## Minimum direct gap, density, minimum optical phonon frequency and maximum zone-centre phonon frequency without LO shift of crystals of three elements

The table lists the minimum direct gap, density, minimum optical phonon frequency and maximum zone-centre phonon frequency without LO shift of 6 crystals of three elements, all calculated with r2SCAN in VASP 6.6.1.

| crystal | minimum direct gap (eV) | density (g/cm³) | min. optical phonon at Γ (cm⁻¹) | max. phonon at Γ, no LO shift (cm⁻¹) |
|---|---|---|---|---|
| BeSO4 (I-4) | 8.12 | 2.5 | 183 | 1107.03 |
| Ga4As3P (P-43m) | 1.25 | 5.0 | 89 | 342.89 |
| MgCdS2 (R3m) | 2.42 | 3.5 | 65 | 340.44 |
| AlInAs2 (P3m1) | 1.08 | 4.7 | 58 | 350.51 |
| CsLaSe2 (R-3m) | 2.83 | 4.9 | 53 | 162.57 |
| Au4SO (P-43m) | 1.36 | 11.2 | 41 | 536.64 |

Au4SO has the highest density in the table, 11.2 g/cm³, and BeSO4 the lowest, 2.5 g/cm³. As a rule, the crystals with the higher density show the lower minimum optical phonon frequency. One exception involves Ga4As3P and AlInAs2. Although Ga4As3P has the higher density, with 5.0 g/cm³ against 4.7 g/cm³, its minimum optical phonon frequency of 89 cm⁻¹ is higher than that of AlInAs2, 58 cm⁻¹.